This memo covers 10 films with (110) faces. Their surface energy, work function and density of states near the Fermi level come from PBEsol calculations run in Quantum ESPRESSO 7.5 and are given in the table that follows.

\begin{tabular}{lrrrrr}
\hline
crystal & crystal structure & film & surface energy (J/m²) & work function (eV) & DOS within 0.2 eV of the Fermi level (states/eV per atom) \\
\hline
MnNi2Ge(110) & Heusler & 8.1 Å & 1.595 & 4.6 & 0.631 \\
ZrAg(110) & P4/nmm & 7.3 Å & 1.677 & 4.1 & 0.937 \\
Rh(110) & fcc & 10.7 Å & 2.862 & 4.7 & 1.571 \\
Al4Ni3Pt(110) & P4/mmm & 10.2 Å & 1.633 & 4.9 & 0.461 \\
LaB6(110) & Pm-3m & 11.7 Å & 3.031 & 5.0 & 0.207 \\
TiV2W(110) & Heusler & 4.3 Å & 2.600 & 4.5 & 1.663 \\
MnCo2Si(110) & Heusler & 3.9 Å & 2.475 & 4.8 & 0.911 \\
Al2CoNi(110) & P4/mmm & 4.0 Å & 2.174 & 4.8 & 0.806 \\
Zn2PdPt(110) & Pmmm & 8.7 Å & 1.507 & 5.0 & 0.314 \\
AgSe(110) & zinc blende & 10.3 Å & 0.327 & 5.8 & 0.869 \\
\hline
\end{tabular}

- Of the crystals listed, TiV2W(110) has the highest density of states near the Fermi level (1.663 states/eV per atom) and LaB6(110) has the lowest density of states near the Fermi level (0.207 states/eV per atom).
- Sorting by work function and by density of states near the Fermi level gives broadly opposite orders, since crystals with a larger work function tend to have a lower density of states near the Fermi level.
- When AgSe(110) and Al4Ni3Pt(110) are compared, the tendency is reversed: AgSe(110) has the larger work function, 5.8 eV against 4.9 eV, yet its density of states near the Fermi level is higher, 0.869 states/eV per atom against 0.461 states/eV per atom.
- MnCo2Si(110) and MnNi2Ge(110) are a further exception. The work function is larger for MnCo2Si(110) (4.8 eV) than for MnNi2Ge(110) (4.6 eV), but the density of states near the Fermi level does not follow, since 0.911 states/eV per atom for MnCo2Si(110) is higher than 0.631 states/eV per atom for MnNi2Ge(110).